This table holds calculated defect formation energy and density of states near the Fermi level for 11 platinum vacancies. The method is PBEsol, and the program is VASP 6.6.1.

| crystal | crystal structure | defect | defect formation energy (eV) | DOS within 0.4 eV of the Fermi level (states/eV per atom) |
|---|---|---|---|---|
| Pt2Si | P-62m | Pt vacancy (11-fold site), cell of 26 atoms | 0.6 | 0.192 |
| CoNiPtSi6 | P3m1 | Pt vacancy, cell of 35 atoms | 3.0 | 0.258 |
| Al2CuPt | P4/mmm | Pt vacancy, cell of 31 atoms | 2.0 | 0.261 |
| LiMgPtSn | F-43m | Pt vacancy, cell of 31 atoms | 2.5 | 0.269 |
| Al3NiPt | Cm | Pt vacancy, −0.5% biaxial strain in the (11-20) plane, cell of 29 atoms | 3.1 | 0.275 |
| TiPt3 | Cmmm | Pt vacancy (site 1 of 2), −0.5% biaxial strain in the (110) plane, cell of 31 atoms | 2.1 | 0.525 |
| TiPtSi2 | Pm | Pt vacancy (next to 2 Pt, 6 Si and 2 Ti), cell of 31 atoms | 3.2 | 0.635 |
| LiZnPt6 | P4/mmm | Pt vacancy (next to 2 Li, 8 Pt and 2 Zn), cell of 31 atoms | 1.8 | 0.702 |
| Nb3Pt | Pm-3n | Pt vacancy, cell of 31 atoms | 3.2 | 1.083 |
| Fe12PdPt3 | I4/mmm | Pt vacancy (site 2 of 2), cell of 31 atoms | 3.1 | 1.185 |
| AuPt7 | Fm-3m | Pt vacancy (next to 12 Pt), cell of 31 atoms | 1.5 | 1.248 |

Here defect formation energy says little about density of states near the Fermi level.

Defect energies are for neutral defects, with atoms exchanged with the pure elements.